### Crystals of space group I-42m and their calculated effective electron mass and minimum direct gap

The table lists the effective electron mass and minimum direct gap of 10 crystals of space group I-42m, as calculated with r2SCAN in GPAW 26.7.0.

```
crystal,electron mass (mₑ),minimum direct gap (eV)
NaLaPb2O6,0.2,0.44
Zn3CdO4,0.1,0.69
ZrAl2PbO6,1.0,3.10
Ag3AsS4,0.2,0.78
LaYAl2O6,0.6,4.17
LaAl2BiO6,0.3,3.12
Cu2HgBr4,0.2,0.35
Hf3TiO8,3.0,4.00
Al2SnPbO6,0.7,1.78
Na2SrSnS4,0.3,3.15
```

Crystals with a larger minimum direct gap tend to have a larger effective electron mass as well. One exception concerns Na2SrSnS4 and Al2SnPbO6. The minimum direct gap is larger for Na2SrSnS4 (3.15 eV) than for Al2SnPbO6 (1.78 eV), while the effective electron mass of Na2SrSnS4, at 0.3 mₑ, is smaller than that of Al2SnPbO6, at 0.7 mₑ. Of all crystals listed, LaYAl2O6 has the largest minimum direct gap (4.17 eV), while Cu2HgBr4 has the smallest (0.35 eV). Among the crystals listed, 4 contain aluminium. Their mean minimum direct gap is 3.04 eV, compared with 1.57 eV for the rest.